Calculated mean nearest-neighbour distance, in-plane Young's modulus and minimum direct gap of single layers

We have now completed PBEsol calculations in GPAW for 6 single layers, and the table below gives the resulting mean nearest-neighbour distance, in-plane Young's modulus and minimum direct gap for each of them.

```
crystal        mean nearest-neighbour distance (Å)  in-plane Young's modulus (N/m)  minimum direct gap (eV)
MgZnCl4                                       2.46                            38.6                    4.678
Ga3In3Te3Se2S                                 2.58                            52.1                    0.277
LuInAsCl                                      2.77                            55.8                    2.153
PbF2                                          2.47                            30.2                    4.542
SnPbSe2                                       2.72                            53.0                    1.472
CdF2                                          2.24                            39.5                    3.819
```

Looking across the table, the in-plane Young's modulus and the mean nearest-neighbour distance mostly move together, so that a higher in-plane Young's modulus usually comes with a larger mean nearest-neighbour distance. The comparison between CdF2 and PbF2 runs the other way. Although the in-plane Young's modulus of CdF2 is higher, at 39.5 N/m against 30.2 N/m, its mean nearest-neighbour distance is smaller, at 2.24 Å against 2.47 Å. Among these crystals, LuInAsCl has the largest mean nearest-neighbour distance, at 2.77 Å, while CdF2 has the smallest, at 2.24 Å.